The data set covers 13 crystals that contain sulfur. For each crystal it gives Poisson's ratio and volume per atom, calculated with PET-MAD-S 1.6 using UPET 0.3.1. Not every crystal listed here is known to be synthesizable. Some are hypothetical.

```json
[
  {"crystal": "TlCuSeS (P-4)", "Poisson's ratio": 0.349, "volume per atom (Å³)": 23.825},
  {"crystal": "In2Au2SeS3 (C2)", "Poisson's ratio": 0.272, "volume per atom (Å³)": 25.136},
  {"crystal": "Sn4TeSe2S5 (Cm)", "Poisson's ratio": 0.270, "volume per atom (Å³)": 25.661},
  {"crystal": "Cd2Hg5S7 (R3m)", "Poisson's ratio": 0.400, "volume per atom (Å³)": 25.931},
  {"crystal": "In2TeS2 (I4_1md)", "Poisson's ratio": 0.236, "volume per atom (Å³)": 31.763},
  {"crystal": "WMoSO3 (Amm2)", "Poisson's ratio": 0.296, "volume per atom (Å³)": 12.764},
  {"crystal": "WCS (C2/m)", "Poisson's ratio": 0.274, "volume per atom (Å³)": 11.741},
  {"crystal": "Cd6TeSe3S2 (Pm)", "Poisson's ratio": 0.362, "volume per atom (Å³)": 28.595},
  {"crystal": "Ta2S5 (Pbam)", "Poisson's ratio": 0.222, "volume per atom (Å³)": 26.634},
  {"crystal": "Cs2Pt3S4 (Fmmm)", "Poisson's ratio": 0.323, "volume per atom (Å³)": 27.561},
  {"crystal": "YScAg2S4 (Cmm2)", "Poisson's ratio": 0.284, "volume per atom (Å³)": 20.605},
  {"crystal": "ScInAg2S4 (P222_1)", "Poisson's ratio": 0.421, "volume per atom (Å³)": 24.382},
  {"crystal": "Cd2Hg6Te6SeS (R3m)", "Poisson's ratio": 0.370, "volume per atom (Å³)": 33.424}
]
```

No clear trend links Poisson's ratio and volume per atom in these data. In2Au2SeS3 and WCS are close in Poisson's ratio (0.272 and 0.274). They are far apart in volume per atom (25.136 Å³ and 11.741 Å³).